This table summarizes calculated values of elastic constant C12, elastic constant C44, formation energy and maximum zone-centre phonon frequency without LO shift for 6 crystals of space group Fm-3m. Each value comes from PET-OMat-S, as implemented in UPET 0.3.1.

```
crystal,C12 (GPa),C44 (GPa),formation energy (eV/atom),"max. phonon at Γ, no LO shift (cm⁻¹)"
AgPt7,201,77.79,-0.0075,205
Mn8N,91,121.21,-0.1608,580
VFeNi6,156,130.21,-0.1205,290
Li3Ag,24,19.43,-0.1650,353
Cu6PtAs,133,66.46,-0.0452,228
Sc6Cr2CN,69,49.92,-0.3275,478
```

The elastic constant C44 ranges from 19.43 GPa for Li3Ag to 130.21 GPa for VFeNi6. A higher elastic constant C12 generally goes along with a higher elastic constant C44 in this set. An example of an exception is provided by AgPt7 and Mn8N. The elastic constant C12 is higher for AgPt7 (201 GPa) than for Mn8N (91 GPa), but the elastic constant C44 is lower for AgPt7, at 77.79 GPa against 121.21 GPa.